# Calculated substitution energy, change in volume per atom and distance to the site's neighbours of point defects in crystals that contain tantalum

The 13 point defects in crystals that contain tantalum in the table below were calculated with PBEsol in VASP 6.6.1, and for each we give the substitution energy, change in volume per atom and distance to the site's neighbours.

| crystal | crystal structure | defect | substitution energy (eV) | change in volume (%) | mean distance to neighbours (Å) |
|---|---|---|---|---|---|
| Zr3TaAl2C2 | P3m1 | O-doped, cell of 32 atoms | −3.922 | −1.1 | 2.269 |
| HfTa4NbC6 | P2/m | O-doped, cell of 24 atoms | −2.314 | 0.3 | 2.337 |
| TaAl3 | I4/mmm | Ti-doped, cell of 36 atoms | −0.433 | 0.0 | 2.798 |
| Ta3Nb | Fm-3m | W-doped, cell of 32 atoms | −0.140 | −0.4 | 2.798 |
| TaWMoN3 | P3m1 | C-doped, cell of 24 atoms | −0.126 | 0.1 | 2.168 |
| TaNbP2 | C2 | Mo-doped, cell of 36 atoms | 0.552 | −0.4 | 2.489 |
| TaSiC2 | P3m1 | In-doped, cell of 48 atoms | 1.065 | 0.5 | 2.213 |
| TaNb2C3 | P-3m1 | W-doped, cell of 24 atoms | 1.589 | −0.7 | 2.200 |
| TaSi3Ge2C2 | Cm | Sb-doped, cell of 24 atoms | 2.151 | 4.9 | 2.140 |
| TaWMo2 | Heusler | Ag-doped, cell of 32 atoms | 2.190 | 0.3 | 2.787 |
| LaTaN2O | Fmmm | Se-doped, cell of 30 atoms | 2.492 | 4.3 | 2.410 |
| TaMoCN | R3m | Ge-doped, cell of 28 atoms | 2.772 | 4.4 | 2.505 |
| TaNbW2C4 | P3m1 | Bi-doped, cell of 32 atoms | 7.699 | 3.1 | 2.411 |

Crystals with a larger change in volume per atom mostly show a higher substitution energy too, although not every pair need follow this. O-doped HfTa4NbC6 and W-doped TaNb2C3 run against this pattern. O-doped HfTa4NbC6 has the larger change in volume per atom (0.3 % vs. −0.7 %), and still its substitution energy, −2.314 eV, is lower than the 1.589 eV found for W-doped TaNb2C3. The change in volume per atom ranges from −1.1 % for O-doped Zr3TaAl2C2 to 4.9 % for Sb-doped TaSi3Ge2C2.